## Minimum direct gap and elastic constant C12 for a set of crystals that contain oxygen

The table below lists the minimum direct gap and elastic constant C12 of 6 crystals that contain oxygen, all calculated with AM05 in Quantum ESPRESSO.

| crystal | structure | minimum direct gap (eV) | C12 (GPa) |
|---|---|---|---|
| WO3 | P4/nmm | 0.56 | 200 |
| LuYO3 | P3m1 | 4.52 | 153 |
| TiCO4 | F-43m | 3.85 | 123 |
| HfO2 | fluorite | 3.80 | 103 |
| ZrO2 | fluorite | 3.79 | 103 |
| TiO2 | fluorite | 1.87 | 83 |

As far as this table shows, the elastic constant C12 cannot be told from the minimum direct gap. The elastic constant C12 spans from 83 GPa for TiO2 up to 200 GPa for WO3.